### Estimated Vickers hardness, transverse speed of sound and bulk modulus of crystals that contain gallium

This table records the calculated estimated Vickers hardness, transverse speed of sound and bulk modulus for 10 crystals that contain gallium. All calculations were done with AM05 in SIESTA.

```json
[
  {"crystal": "GaB3P4", "structure": "P-43m", "estimated Vickers hardness (GPa)": 17, "transverse speed of sound (km/s)": 5.722, "bulk modulus (GPa)": 138},
  {"crystal": "GaBP2", "structure": "P-4m2", "estimated Vickers hardness (GPa)": 13, "transverse speed of sound (km/s)": 4.733, "bulk modulus (GPa)": 115},
  {"crystal": "GaP", "structure": "zinc blende", "estimated Vickers hardness (GPa)": 8, "transverse speed of sound (km/s)": 3.636, "bulk modulus (GPa)": 83},
  {"crystal": "GaAs", "structure": "wurtzite", "estimated Vickers hardness (GPa)": 6, "transverse speed of sound (km/s)": 2.859, "bulk modulus (GPa)": 66},
  {"crystal": "Ga2SbP", "structure": "P-4m2", "estimated Vickers hardness (GPa)": 6, "transverse speed of sound (km/s)": 2.817, "bulk modulus (GPa)": 61},
  {"crystal": "GaIn3P4", "structure": "P-43m", "estimated Vickers hardness (GPa)": 5, "transverse speed of sound (km/s)": 2.805, "bulk modulus (GPa)": 68},
  {"crystal": "AlGaInAs3", "structure": "P3m1", "estimated Vickers hardness (GPa)": 5, "transverse speed of sound (km/s)": 2.721, "bulk modulus (GPa)": 63},
  {"crystal": "AlGaIn2As4", "structure": "P-42m", "estimated Vickers hardness (GPa)": 5, "transverse speed of sound (km/s)": 2.583, "bulk modulus (GPa)": 61},
  {"crystal": "GaSb", "structure": "wurtzite", "estimated Vickers hardness (GPa)": 5, "transverse speed of sound (km/s)": 2.393, "bulk modulus (GPa)": 50},
  {"crystal": "AlGaIn2Sb4", "structure": "P-42m", "estimated Vickers hardness (GPa)": 4, "transverse speed of sound (km/s)": 2.145, "bulk modulus (GPa)": 40}
]
```

The bulk modulus ranged from 40 GPa for AlGaIn2Sb4 to 138 GPa for GaB3P4, so these two crystals had the lowest and the highest bulk modulus in the set. Across the table, the bulk modulus was generally higher for crystals whose transverse speed of sound was higher.

Ga2SbP did not follow this tendency. Its transverse speed of sound was higher than that of AlGaInAs3 (2.817 km/s against 2.721 km/s), yet its bulk modulus was lower, at 61 GPa against 63 GPa. Averaged over the 5 crystals that contain phosphorus, the bulk modulus was 93 GPa. For the other crystals, the mean was 56 GPa.